### Densities of states near the Fermi level of crystals that contain germanium

We look at the densities of states near the Fermi level of 6 crystals that contain germanium. The numbers are calculated, not measured. The method is GFN1-xTB, and the program is tblite. Structure relaxation was done separately, with r2SCAN. Note the difference in origin: the mean atomic mass is set by the formula, while the other values are calculated.

```
crystal           mean atomic mass (u)  DOS within 0.2 eV of the Fermi level (states/eV per atom)
Si5Ge4C (R3m)                       44                                                       0.05
Si5Ge2C3 (I-4m2)                    32                                                       0.10
Ge9Sn (Imm2)                        77                                                       0.03
Si3Ge4Sn (Cm)                       62                                                       0.07
Si4Ge4SnC (Cm)                      53                                                       0.09
Si7Ge (R3)                          34                                                       0.15
```

Si7Ge has the highest density of states near the Fermi level here, 0.15 states/eV per atom. Ge9Sn has the lowest, 0.03 states/eV per atom. Look at the density of states near the Fermi level and the mean atomic mass side by side. Where the density of states near the Fermi level is higher, the mean atomic mass is mostly lower.

One exception is Si3Ge4Sn against Si5Ge4C. Si3Ge4Sn has the higher density of states near the Fermi level (0.07 states/eV per atom against 0.05 states/eV per atom). Yet its mean atomic mass is higher: 62 u against 44 u. Among the crystals that contain tin, 3 in all, the mean density of states near the Fermi level is 0.06 states/eV per atom. Among the remaining ones it is 0.10 states/eV per atom.